For 11 crystals with the rock-salt structure, band gap, density and lattice parameter a were calculated with r2SCAN in the unnamed plane-wave code, and the table gives the results.

| crystal | band gap (eV) | density (g/cm³) | a (Å) |
|---|---|---|---|
| VN | 0.00 | 6.2 | 4.10 |
| TaC | 0.00 | 14.4 | 4.46 |
| ZrN | 0.00 | 7.2 | 4.59 |
| HfC | 0.00 | 12.7 | 4.64 |
| MgSe | 2.48 | 4.2 | 5.47 |
| SbP | 0.00 | 5.8 | 5.60 |
| NaCl | 5.97 | 2.2 | 5.61 |
| PbS | 0.69 | 7.5 | 5.97 |
| KCl | 5.83 | 2.0 | 6.29 |
| RbCl | 5.55 | 2.8 | 6.61 |
| CsCl | 5.48 | 3.3 | 7.01 |

Where the band gap is larger, the density is mostly lower. The tendency fails for PbS and SbP: band gap 0.69 eV against 0.00 eV, density 7.5 g/cm³ against 5.8 g/cm³. The crystal with the larger band gap, PbS, has the higher density. In the series NaCl 5.97 eV, KCl 5.83 eV, RbCl 5.55 eV, CsCl 5.48 eV, one element moves down its group and the band gap falls each time.